The following table collects density and volume per atom for 10 crystals that contain zirconium. These are calculated values, obtained with LDA using CP2K. The column with the mean atomic mass is not calculated. Its values follow from the formula of each crystal.

```
crystal             density (g/cm³)  volume per atom (Å³)  mean atomic mass (u)
ZrH2 (fluorite)                5.87                  8.79                  31.1
ZrTi3Si8 (C222)                4.49                 14.16                  38.3
ZrTi2NiSi4 (Pm)                5.05                 14.72                  44.7
ZrC (rock salt)                6.89                 12.44                  51.6
ZrInN2 (P4/mmm)                7.93                 12.25                  58.5
Zr2AsN (P4/mmm)                7.18                 15.69                  67.8
Zr2SiAs (Pmn2_1)               6.77                 17.50                  71.4
ZrSnPb2O6 (I4mm)               8.80                 13.60                  72.0
ZrGa3 (I4/mmm)                 7.65                 16.31                  75.1
Zr3Al (Cu3Au type)             6.33                 19.72                  75.2
```

The volume per atom of Zr3Al, 19.72 Å³, is the largest in the table, while that of ZrH2, 8.79 Å³, is the smallest. There is a tendency in the table for the volume per atom to be larger where the mean atomic mass is higher. An exception is ZrInN2. Its mean atomic mass (58.5 u) is higher than that of ZrTi3Si8 (38.3 u), while its volume per atom (12.25 Å³) is smaller than that of ZrTi3Si8 (14.16 Å³).